The table below listed the work function and mean nearest-neighbour distance of 13 sheets that contain tellurium, all calculated with rev-vdW-DF2 in CP2K 2026.2.

```
crystal            form  work function (eV)  mean nearest-neighbour distance (Å)
SnTe2      single layer               5.114                                 3.00
Cd2TeSe    single layer               5.035                                 2.84
Hf3TiTe8       2 layers               5.017                                 2.85
TaWTe3S    single layer               4.994                                 2.61
SnTeS          4 layers               4.963                                 2.79
TaMoTe4    single layer               4.959                                 2.80
Ti2W2Te7S  single layer               4.902                                 2.68
W2Sn2Te7S  single layer               4.793                                 2.71
WMoTe4     single layer               4.636                                 2.75
PtTe           2 layers               4.598                                 2.66
ReWTe3S    single layer               4.533                                 2.56
ReMoTe4    single layer               4.421                                 2.73
HfTeS          3 layers               4.245                                 2.66
```

The largest mean nearest-neighbour distance in the table belonged to SnTe2, at 3.00 Å, while ReWTe3S had the smallest mean nearest-neighbour distance, at 2.56 Å. The table showed a tendency for the mean nearest-neighbour distance to be larger in crystals whose work function was larger. Comparing TaWTe3S with WMoTe4 gave a counterexample. The work function of TaWTe3S, 4.994 eV, was larger than that of WMoTe4, 4.636 eV, whereas its mean nearest-neighbour distance, 2.61 Å, was smaller than the 2.75 Å found for WMoTe4.